We calculated the maximum zone-centre phonon frequency without LO shift, lattice parameter c and minimum optical phonon frequency of 7 crystals of space group Pmmn that contain carbon with PET-MAD-S 1.6 as implemented in UPET, and the table that follows reports the values obtained. No calculation was needed for the mean atomic mass, which is obtained directly from the chemical formula.

```
crystal,"max. phonon at Γ, no LO shift (cm⁻¹)",mean atomic mass (u),c (Å),min. optical phonon at Γ (cm⁻¹)
RuC2,1410.01,41.70,5.257,111
Ta2SiC,718.56,100.50,7.441,-90
HfTiC2,674.89,62.59,6.357,129
Ti2SiC,662.61,33.96,7.250,-116
TiTaC2,631.33,63.21,6.235,105
Hf2SiC,588.33,99.27,7.526,35
Zr2SiC,568.91,55.64,7.550,90
```

As a rule, though not without exceptions, the crystals with a larger lattice parameter c are those with a lower maximum zone-centre phonon frequency without LO shift. Not all crystals follow the trend, as Ta2SiC and TiTaC2 show. The lattice parameter c is larger for Ta2SiC (7.441 Å versus 6.235 Å), but the maximum zone-centre phonon frequency without LO shift of Ta2SiC, 718.56 cm⁻¹, is higher than that of TiTaC2, 631.33 cm⁻¹. The lattice parameter c spans a range from 5.257 Å for RuC2 up to 7.550 Å for Zr2SiC.

As recorded in the phonon table that follows, imaginary frequencies are written as negative values. Whenever one appears, the structure cannot be regarded as stable in its present form.